Table of maximum gap near the Fermi level and maximum atomic spin moment, calculated with r2SCAN in VASP 6.6.1, covering 13 point defects in crystals that contain titanium. The crystal structures used here come from relaxations done with PBE.

```
crystal	crystal structure	defect	max. gap near the Fermi level (eV)	max. spin moment of an atom (μB)
Mg2TiGeO6	R3	Mg-on-Ti antisite, cell of 40 atoms	3.6	0.203
HfTi3O8	P2/m	12.5% F	2.5	0.467
BaSrTi2O6	Imm2	Ti vacancy, cell of 29 atoms	2.4	0.441
TiSi3O8	C2/m	H interstitial, cell of 37 atoms	2.3	0.380
Rb2TiCl6	Fm-3m	W-doped, cell of 36 atoms	2.1	1.696
Zr2HfTiO8	Pm	H interstitial, cell of 25 atoms	1.8	0.307
PbTiO3	I4/m	12.5% V	1.5	0.960
Sr3Ti2SnO9	P4/mmm	N-doped, cell of 30 atoms	1.5	0.507
ZrTiPb2O6	Pmm2	8.33% N	1.5	0.506
Sr3Ti2O7	I4/mmm	Ti vacancy, cell of 23 atoms	1.4	0.728
TiMnO3	R3c	Mn vacancy, cell of 39 atoms	0.7	4.434
Ba2ZrTiO6	P4mm	16.7% N	0.6	0.549
Ti2Pt2SiGe	R3m	V-doped, −0.8% biaxial strain in the (0001) plane, cell of 24 atoms	0.3	1.486
```

The largest maximum gap near the Fermi level in the table is that of the Mg-on-Ti antisite in Mg2TiGeO6 (3.6 eV), the smallest that of V-doped Ti2Pt2SiGe (0.3 eV). Where the maximum atomic spin moment is larger, the maximum gap near the Fermi level tends to be smaller. Compare W-doped Rb2TiCl6 with Ba2ZrTiO6 with 16.7% N: W-doped Rb2TiCl6 has the larger maximum atomic spin moment (1.696 μB against 0.549 μB) but the larger maximum gap near the Fermi level (2.1 eV against 0.6 eV).